### Minimum direct gap and effective electron mass in crystals that contain oxygen

None of the numbers in this table were measured. They are the minimum direct gap and effective electron mass of 6 crystals that contain oxygen, computed with HSE06+D3(BJ) in VASP 6.6.1. Before these calculations, each structure was relaxed with another method, r2SCAN+D3(BJ). The mean atomic mass was not computed in the calculations but derived from the formula.

| crystal | minimum direct gap (eV) | mean atomic mass (u) | electron mass (mₑ) |
|---|---|---|---|
| H16C11O2 (P-1) | 4.1 | 6 | 1.0 |
| SnO (Pmn2_1) | 2.8 | 67 | 0.3 |
| RuO4 (C2/c) | 3.6 | 33 | 2.2 |
| HgH3CSO3 (C2/c) | 4.3 | 33 | 0.6 |
| Cu2Bi2SeSO2 (P4mm) | 1.5 | 86 | 0.3 |
| BaP2H4O4 (Ccce) | 6.7 | 24 | 0.7 |

As a rule of thumb, the mean atomic mass runs against the effective electron mass here. A crystal whose effective electron mass is larger mostly has a mean atomic mass that is lower. Compare RuO4 and BaP2H4O4: the effective electron mass is larger for RuO4 (2.2 mₑ, against 0.7 mₑ), while the mean atomic mass is higher (33 u, against 24 u).